## Effective hole mass and band gap of crystals that contain thallium

We report the effective hole mass and band gap of 10 crystals that contain thallium. The values were obtained from PBEsol calculations in SIESTA. The calculations do not provide the mean atomic mass. It is obtained from the formula of each crystal.

<table>
<tr><th>crystal</th><th>structure</th><th>hole mass (mₑ)</th><th>mean atomic mass (u)</th><th>band gap (eV)</th></tr>
<tr><td>TlPO3</td><td>P-42_1c</td><td>1.2</td><td>57</td><td>3.33</td></tr>
<tr><td>Tl3Cu5O4</td><td>Cm</td><td>0.8</td><td>83</td><td>0.36</td></tr>
<tr><td>TaTlCu2S4</td><td>Ama2</td><td>1.0</td><td>80</td><td>1.49</td></tr>
<tr><td>YTlTe2</td><td>R-3m</td><td>0.2</td><td>137</td><td>0.38</td></tr>
<tr><td>AlTlAsP</td><td>Cc</td><td>0.1</td><td>84</td><td>0.51</td></tr>
<tr><td>NaTlH2O2</td><td>Pm</td><td>0.8</td><td>44</td><td>1.86</td></tr>
<tr><td>Tl3AsO3</td><td>R3m</td><td>1.2</td><td>105</td><td>1.24</td></tr>
<tr><td>CaTlBr3</td><td>cubic perovskite</td><td>1.6</td><td>97</td><td>3.19</td></tr>
<tr><td>CsTlSn2Cl6</td><td>P4/mmm</td><td>0.1</td><td>79</td><td>0.55</td></tr>
<tr><td>Ga2Tl2Te3Se</td><td>Cmcm</td><td>0.4</td><td>126</td><td>0.32</td></tr>
</table>

In most cases, the crystals with the larger band gap also have the larger effective hole mass. CsTlSn2Cl6 and Tl3Cu5O4 run against this tendency. CsTlSn2Cl6 has the larger band gap of the two (0.55 eV against 0.36 eV), yet its effective hole mass is smaller (0.1 mₑ against 0.8 mₑ).